For 14 crystals of space group C2 that contain selenium, the band gap and lattice parameter c were calculated with LDA, using CP2K, and are given in the following table.

| crystal | band gap (eV) | c (Å) |
|---|---|---|
| SbAsTe2Se | 0.00 | 7.18 |
| Mg3ZnSe2S2 | 2.32 | 5.70 |
| Sn4Pb6Te6Se3S | 0.00 | 7.55 |
| Al2Ag2Se3S | 1.29 | 5.71 |
| GaAg2BSe2S2 | 1.10 | 5.42 |
| MgZn3Se2S2 | 1.79 | 5.54 |
| Ga2Ag2SeS3 | 0.64 | 5.71 |
| SnPbSeS | 0.00 | 7.16 |
| TeSe5 | 0.23 | 7.01 |
| Ga2Ag2Se3S | 0.34 | 5.73 |
| Al2Ag2SeS3 | 1.59 | 5.68 |
| Cd2SeS | 0.59 | 5.92 |
| Ga2Cu2Se3S | 0.27 | 5.46 |
| Sn2Pb3Te3SeS | 0.00 | 7.53 |

Crystals with a larger band gap tend to have a smaller lattice parameter c. Of Al2Ag2Se3S and Ga2Cu2Se3S, it is Al2Ag2Se3S that has the larger band gap (1.29 eV, against 0.27 eV for Ga2Cu2Se3S). Its lattice parameter c, however, is larger: 5.71 Å against 5.46 Å.

Calculations of this kind do not establish whether all of these crystals can be made. Some of them exist only on paper.